### Calculated mean nearest-neighbour distance, density and formation energy for crystals of space group R3m that contain phosphorus

This entry gives mean nearest-neighbour distance, density and formation energy for 8 crystals of space group R3m that contain phosphorus. The values come from LDA calculations in CP2K. The mean atomic mass is given for reference. It follows directly from the formula.

<table>
<tr><th>crystal</th><th>mean nearest-neighbour distance (Å)</th><th>density (g/cm³)</th><th>formation energy (eV/atom)</th><th>mean atomic mass (u)</th></tr>
<tr><td>B2PN</td><td>1.67</td><td>3.24</td><td>-0.4949</td><td>17</td></tr>
<tr><td>Ga7AsP6</td><td>2.34</td><td>4.43</td><td>-0.4087</td><td>53</td></tr>
<tr><td>B4AsP3</td><td>1.95</td><td>3.72</td><td>-0.3534</td><td>26</td></tr>
<tr><td>In2PBr</td><td>2.67</td><td>4.64</td><td>-0.2841</td><td>85</td></tr>
<tr><td>In4AsP3</td><td>2.54</td><td>5.09</td><td>-0.2124</td><td>78</td></tr>
<tr><td>Ga3Sb2P5</td><td>2.41</td><td>4.78</td><td>-0.1323</td><td>61</td></tr>
<tr><td>SnAs2P2I2</td><td>2.70</td><td>5.70</td><td>0.0252</td><td>83</td></tr>
<tr><td>SiSnAsP</td><td>2.37</td><td>4.89</td><td>0.1088</td><td>63</td></tr>
</table>

- The highest formation energy is that of SiSnAsP, at 0.1088 eV/atom. The lowest formation energy is that of B2PN, at -0.4949 eV/atom.
- A higher formation energy mostly goes with a higher density in this table.
- An example that breaks the trend is B4AsP3, whose formation energy of -0.3534 eV/atom is higher than the -0.4087 eV/atom of Ga7AsP6, but whose density of 3.72 g/cm³ is lower than the 4.43 g/cm³ of Ga7AsP6.